## Density of states near the Fermi level and distance to the site's neighbours of point defects in crystals that contain titanium

Each of the 12 point defects in crystals that contain titanium in the table was calculated with PBE in VASP, and the table gives the resulting density of states near the Fermi level and distance to the site's neighbours.

```
crystal	crystal structure	defect	DOS within 0.4 eV of the Fermi level (states/eV per atom)	mean distance to neighbours (Å)
NaTiO2	R-3m	Zr-doped, cell of 28 atoms	0.29	2.12
Ti4NbN5	R-3m	20% O	0.48	2.22
HfTi2NbN4	P3m1	Zr-doped, cell of 32 atoms	0.40	2.22
HfTi2N3	P-3m1	4.17% O	0.39	2.27
TiN	rock salt	Bi-doped, cell of 32 atoms	0.38	2.29
ZrTiC2	R-3m	12.5% P	0.22	2.41
Ti3SeS2	P-6m2	8.33% V	0.42	2.51
ZrHfTi2Si8	Cm	As-doped, cell of 24 atoms	0.34	2.59
Ti3NiSi4	Pm	6.25% As	0.55	2.64
TiSi	Pnma	12.5% Ta	0.42	2.65
TiSi2	Fddd	25% Hf	0.35	2.76
TiAl4Cu	I-4m2	Ag-doped, cell of 24 atoms	0.46	2.83
```

Among these crystals, Ti3NiSi4 with 6.25% As has the highest density of states near the Fermi level, 0.55 states/eV per atom, and ZrTiC2 with 12.5% P has the lowest, 0.22 states/eV per atom. The density of states near the Fermi level and the distance to the site's neighbours vary largely independently of one another across the table.